The table lists the lattice parameter a and density of states near the Fermi level of 8 crystals of space group P4/nmm that contain copper, calculated with PBE in SIESTA 5.4.2.

| crystal | a (Å) | DOS within 0.2 eV of the Fermi level (states/eV per atom) |
|---|---|---|
| TiCu | 3.107 | 0.619 |
| CuMo | 3.189 | 0.627 |
| CuW | 3.210 | 0.575 |
| ZrCu | 3.290 | 0.599 |
| ZrCuSiAs | 3.685 | 0.182 |
| ZrCuSi2 | 3.715 | 0.414 |
| ZrAl2Cu | 4.036 | 0.421 |
| ZrCuSn2 | 4.216 | 0.505 |

- Across the table, density of states near the Fermi level and lattice parameter a mostly move in opposite directions, a higher density of states near the Fermi level usually meaning a smaller lattice parameter a.
- Despite a density of states near the Fermi level of 0.505 states/eV per atom, higher than the 0.182 states/eV per atom of ZrCuSiAs, ZrCuSn2 has a lattice parameter a of 4.216 Å, which is larger than the 3.685 Å of ZrCuSiAs.
- In this set, the lattice parameter a is largest for ZrCuSn2 (4.216 Å) and smallest for TiCu (3.107 Å).
- For the 5 crystals that contain zirconium, the mean lattice parameter a is 3.788 Å, compared with 3.169 Å for all other entries.